### Volume per atom and minimum optical phonon frequency across crystals of space group P4mm that contain oxygen

This table gives volume per atom and minimum optical phonon frequency for 15 crystals of space group P4mm that contain oxygen. Calculations done in SevenNet at the SevenNet-l3i5 level.

| crystal | volume per atom (Å³) | min. optical phonon at Γ (cm⁻¹) |
|---|---|---|
| TaNb2PO10 | 17.11 | −211.2 |
| TaNb2VO10 | 18.63 | −192.6 |
| NaNbSb2O6 | 15.92 | −155.5 |
| NaNbBi2O6 | 15.24 | −145.0 |
| NaNbAl2O6 | 12.99 | −92.1 |
| SrTi2SnO6 | 13.61 | −77.5 |
| BaCaZr2O6 | 15.09 | −66.2 |
| ZrHfPb2O6 | 14.86 | −49.0 |
| BaCaTi2O6 | 12.76 | 16.0 |
| AuSbO2 | 14.87 | 32.5 |
| ZnCuSn2O4 | 16.23 | 38.0 |
| Mg2ZnGeO4 | 12.27 | 61.7 |
| CaZrO3 | 14.86 | 85.3 |
| MgTiO3 | 12.88 | 101.3 |
| Mg2ZnCuO4 | 9.72 | 111.7 |

Crystals with a higher minimum optical phonon frequency mostly have a smaller volume per atom. Not without exceptions. ZnCuSn2O4 and NaNbAl2O6 go against this. Minimum optical phonon frequency: 38.0 cm⁻¹ for ZnCuSn2O4, −92.1 cm⁻¹ for NaNbAl2O6. Volume per atom: 16.23 Å³ for ZnCuSn2O4, 12.99 Å³ for NaNbAl2O6. So ZnCuSn2O4 has the higher minimum optical phonon frequency but the larger volume per atom. Mean minimum optical phonon frequency for the 5 crystals that contain niobium: −159.3 cm⁻¹. For the rest: 25.4 cm⁻¹. Reading the phonon table: negative entries mark imaginary frequencies. Where one appears, the structure is not stable in this form. Some of these crystals exist only on paper. Whether all of them can be made is not shown by these calculations.